For 7 crystals of space group P4_12_12, we calculated the lattice parameter a and band gap with HSE06 in VASP, and the results are gathered in the table below. The mean atomic mass follows from the formula and does not depend on the calculations.

| crystal | a (Å) | mean atomic mass (u) | band gap (eV) |
|---|---|---|---|
| SiO2 | 5.07 | 20.03 | 7.42 |
| GeO2 | 5.09 | 34.88 | 5.52 |
| GeS2 | 5.93 | 45.58 | 2.97 |
| TeO2 | 4.86 | 53.20 | 4.17 |
| GeSe2 | 6.25 | 76.86 | 2.05 |
| SiTe2 | 6.57 | 94.43 | 1.43 |
| GeTe2 | 6.67 | 109.28 | 1.09 |

Crystals with a larger band gap mostly have a smaller lattice parameter a, although this is a tendency rather than a strict rule. Not every pair follows this. Although SiO2 has a larger band gap than TeO2 (7.42 eV against 4.17 eV), its lattice parameter a is larger (5.07 Å against 4.86 Å). The largest lattice parameter a in the table belongs to GeTe2 (6.67 Å). The smallest lattice parameter a belongs to TeO2 (4.86 Å).